### Crystals that contain calcium compared by minimum direct gap and effective electron mass

Using LDA in GPAW, minimum direct gap and effective electron mass were calculated for 11 crystals that contain calcium, and the table gives the results. All structures come from an earlier relaxation with PBE, a different method. The mean atomic mass is not a result of the calculations but follows directly from the formula.

| crystal | structure | mean atomic mass (u) | minimum direct gap (eV) | electron mass (mₑ) |
|---|---|---|---|---|
| CaLiInF6 | P-31c | 30.6 | 5.27 | 0.7 |
| CaYGaO4 | I4mm | 37.5 | 4.11 | 0.6 |
| CaHgGeSe3 | P-6 | 91.7 | 1.30 | 1.5 |
| CsCaF3 | cubic perovskite | 46.0 | 6.60 | 0.4 |
| CaLiAlF6 | P-31c | 20.9 | 7.33 | 0.6 |
| BaCaHf2O6 | P4mm | 63.0 | 3.66 | 0.5 |
| CaHfO3 | cubic perovskite | 53.3 | 3.85 | 0.5 |
| CaCdAsBr | Pmm2 | 76.8 | 1.33 | 0.2 |
| Ca2SbF | R-3m | 55.2 | 0.73 | 0.3 |
| CaF2 | Pnma | 26.0 | 7.10 | 0.5 |
| CaCdF4 | R-3m | 38.1 | 4.27 | 0.5 |

The minimum direct gap is largest for CaLiAlF6 (7.33 eV) and smallest for Ca2SbF (0.73 eV). On the whole, the crystals with a higher mean atomic mass are those with a smaller minimum direct gap, with some exceptions. Compare CsCaF3 with CaYGaO4: CsCaF3 has the higher mean atomic mass, 46.0 u against 37.5 u, and still its minimum direct gap (6.60 eV) is larger than that of CaYGaO4 (4.11 eV). The 6 crystals that contain fluorine have a mean minimum direct gap of 5.22 eV, the others one of 2.85 eV.